The band gap and net spin moment per atom of crystals of three elements

The band gap and net spin moment per atom of 8 crystals of three elements were calculated with B3LYP by means of VASP 6.6.1. The values are reported in the table below. The crystal structures had been relaxed beforehand with PBEsol. No calculation enters the mean atomic mass, which is fixed by the formula of each crystal.

| crystal | band gap (eV) | mean atomic mass (u) | net moment per atom (μB) |
|---|---|---|---|
| CsMnCl3 (R3m) | 4.666 | 58.84 | 0.3 |
| NiPtF6 (R-3) | 4.317 | 45.97 | 0.2 |
| NaMnO2 (P-1) | 4.062 | 27.48 | 0.0 |
| FeSO4 (Pnma) | 3.812 | 25.32 | 0.7 |
| CoPtF6 (R-3) | 3.162 | 46.00 | 0.4 |
| NaCrS2 (R-3m) | 2.826 | 34.78 | 0.8 |
| Ca3Mn2O7 (Cmcm) | 2.071 | 28.51 | 0.5 |
| Cr2CdSe4 (spinel) | 1.625 | 76.04 | 0.9 |

Among the crystals listed, Cr2CdSe4 has the largest net spin moment per atom, at 0.9 μB, whereas the smallest net spin moment per atom, 0.0 μB, belongs to NaMnO2. The band gap and the net spin moment per atom are broadly related in the opposite sense, a larger band gap usually going with a smaller net spin moment per atom. An exception is provided by CsMnCl3 and NaMnO2. The band gap is larger for CsMnCl3, at 4.666 eV compared with 4.062 eV, yet the net spin moment per atom of CsMnCl3 is larger, at 0.3 μB compared with 0.0 μB. Of the crystals listed, 3 contain manganese. Their mean net spin moment per atom is 0.3 μB, against 0.6 μB for the others.